## Computed values for films with (100) faces: work function and density of states near the Fermi level

The table below lists the work function and density of states near the Fermi level of 9 films with (100) faces, all calculated with LDA in VASP. The crystal structures were relaxed beforehand with a different method, r2SCAN.

```
crystal,crystal structure,film,work function (eV),DOS within 0.2 eV of the Fermi level (states/eV per atom)
LaMg2Zn2(100),I4/mmm,8.6 Å,3.49,0.849
CaNiGe(100),P4/nmm,8.3 Å,3.50,0.706
Ti2SiGe(100),C2/m,8.7 Å,3.99,0.745
Hf3Si2(100),P4/mbm,7.0 Å,4.07,1.122
Hf2Al3(100),Fdd2,9.5 Å,4.15,0.733
Nb2Mo3(100),C2/m,19.4 Å,4.30,0.648
Ag2Mo3(100),C2/m,20.4 Å,4.37,0.709
LaPd2Sb2(100),P4/nmm,4.6 Å,4.50,0.588
Cu3Sn(100),Pmmn,4.3 Å,4.82,0.524
```

In general, the density of states near the Fermi level is lower where the work function is larger, with some exceptions. Not every pair follows this rule. With 4.07 eV against 3.50 eV, Hf3Si2(100) has a larger work function than CaNiGe(100), but its density of states near the Fermi level is higher: 1.122 states/eV per atom compared with 0.706 states/eV per atom.